In the table below are the formation energy, effective hole mass and minimum direct gap of 15 crystals that contain indium. These values were not taken from elsewhere but calculated by us with r2SCAN in the unnamed code.

```
crystal,structure,formation energy (eV/atom),hole mass (mₑ),minimum direct gap (eV)
ScInCu2O4,P-3m1,-1.9622,2.712,1.565
In2MoO6,P4_2/mnm,-1.8933,1.945,1.339
MgGaInO4,Imma,-2.2188,1.383,2.927
LaLuIn2O6,I-42m,-2.5859,0.807,2.863
Sc2Al2InN5,R3m,-1.3212,0.648,2.083
Sc4InBN6,P3m1,-1.2068,0.642,1.104
Be2InCuS4,I-42m,-0.8984,0.605,2.060
YIn4N5,C2/m,-0.3462,0.510,0.968
Y2ScInN4,R3m,-1.4814,0.447,1.876
AlIn3N4,P3m1,-0.3859,0.241,0.586
Al3In5As4P4,Cm,-0.4725,0.204,1.143
AlIn5As2P4,Cm,-0.4303,0.182,1.087
GaIn4AsP4,R3m,-0.3748,0.166,0.503
AlIn5As3P3,P3m1,-0.4115,0.150,0.792
Al2Ga3InSb6,Cm,-0.2391,0.085,0.389
```

Among these crystals, Al2Ga3InSb6 has the highest formation energy, at -0.2391 eV/atom, while LaLuIn2O6 has the lowest, at -2.5859 eV/atom. There is a general tendency for the formation energy to be lower where the minimum direct gap is larger, even if not every crystal follows it. This tendency does not hold everywhere. Sc2Al2InN5 has a larger minimum direct gap than ScInCu2O4 (2.083 eV against 1.565 eV), yet its formation energy of -1.3212 eV/atom is higher than the -1.9622 eV/atom of ScInCu2O4. A further exception appears in the comparison of Be2InCuS4 with In2MoO6, where the larger minimum direct gap belongs to Be2InCuS4 (2.060 eV as opposed to 1.339 eV) even though the formation energy of Be2InCuS4, -0.8984 eV/atom, is higher than that of In2MoO6, -1.8933 eV/atom. Taking the mean formation energy separately, we obtain -2.1650 eV/atom for the 4 crystals that contain oxygen and -0.6880 eV/atom for all others.